Calculated distance to the site's neighbours, change in volume per atom and density of states near the Fermi level of point defects in crystals that contain iridium

I computed the distance to the site's neighbours, change in volume per atom and density of states near the Fermi level of 7 point defects in crystals that contain iridium at the r2SCAN level with VASP, and the table below summarizes the values.

```
crystal,crystal structure,defect,mean distance to neighbours (Å),change in volume (%),DOS within 0.4 eV of the Fermi level (states/eV per atom)
LaIr3B2,P6/mmm,25% Ba,3.2195,0.25,0.251
PdIrSi2,Pmm2,8.33% Ga,2.7265,0.40,0.287
NiIrSi2,Pmn2_1,12.5% Cu,2.5536,-0.78,0.204
LaIn5Ir,P4/mmm,"Hg-doped, cell of 28 atoms",3.3238,-0.22,0.330
Ir3RuO8,C2/m,6.25% N,1.9350,-0.01,0.441
Ni2Ir3RuSi3,P3m1,"Al-doped, cell of 36 atoms",2.6436,0.55,0.663
Ir,fcc,"Nb-doped, cell of 36 atoms",2.7306,0.52,0.894
```

The change in volume per atom and the density of states near the Fermi level mostly rise together in this table: a larger change in volume per atom usually goes with a higher density of states near the Fermi level. This does not hold for LaIr3B2 with 25% Ba and Hg-doped LaIn5Ir. Although the change in volume per atom of LaIr3B2 with 25% Ba is larger (0.25 % compared with -0.22 %), its density of states near the Fermi level of 0.251 states/eV per atom is lower than the 0.330 states/eV per atom of Hg-doped LaIn5Ir. Likewise, PdIrSi2 with 8.33% Ga does not follow the trend when compared with Ir3RuO8 with 6.25% N. With a change in volume per atom of 0.40 %, PdIrSi2 with 8.33% Ga exceeds the -0.01 % of Ir3RuO8 with 6.25% N, while its density of states near the Fermi level (0.287 states/eV per atom) is lower than the 0.441 states/eV per atom found for Ir3RuO8 with 6.25% N. Al-doped Ni2Ir3RuSi3 has the largest change in volume per atom in the table, at 0.55 %, while the smallest change in volume per atom, -0.78 %, belongs to NiIrSi2 with 12.5% Cu.